For 7 point defects in crystals that contain silver, the distance to the site's neighbours, change in volume per atom and density of states near the Fermi level were computed with r2SCAN, using the unnamed code. The results are given in the table.

| crystal | crystal structure | defect | mean distance to neighbours (Å) | change in volume (%) | DOS within 0.4 eV of the Fermi level (states/eV per atom) |
|---|---|---|---|---|---|
| SrNiAgAs2 | I-4m2 | 25% P, +2% biaxial strain in the (001) plane | 2.38 | -2.0 | 0.354 |
| InAgS2 | P3m1 | Si-doped, cell of 36 atoms | 2.19 | -1.3 | 0.148 |
| CuAg11Sn4 | Fmm2 | As-doped, cell of 32 atoms | 2.95 | -0.7 | 0.255 |
| ZnAgPt2 | Pmmm | In-doped, +1% biaxial strain in the (100) plane, cell of 32 atoms | 2.83 | 0.5 | 0.302 |
| Ag4TeSe5 | I4/m | Cl-doped, cell of 30 atoms | 2.87 | 0.8 | 0.430 |
| Ag6Au7 | R-3m | Pb-doped, cell of 52 atoms | 3.30 | 1.0 | 0.260 |
| InAg3 | Cu3Au type | Pb-doped, cell of 32 atoms | 3.08 | 2.6 | 0.290 |

The distance to the site's neighbours is largest for Pb-doped Ag6Au7 (3.30 Å) and smallest for Si-doped InAgS2 (2.19 Å). Crystals with a larger distance to the site's neighbours mostly have a larger change in volume per atom as well, though this is a tendency and not a strict rule. Compare SrNiAgAs2 with 25% P with Si-doped InAgS2. Although SrNiAgAs2 with 25% P has the larger distance to the site's neighbours (2.38 Å versus 2.19 Å), its change in volume per atom of -2.0 % is smaller than the -1.3 % of Si-doped InAgS2.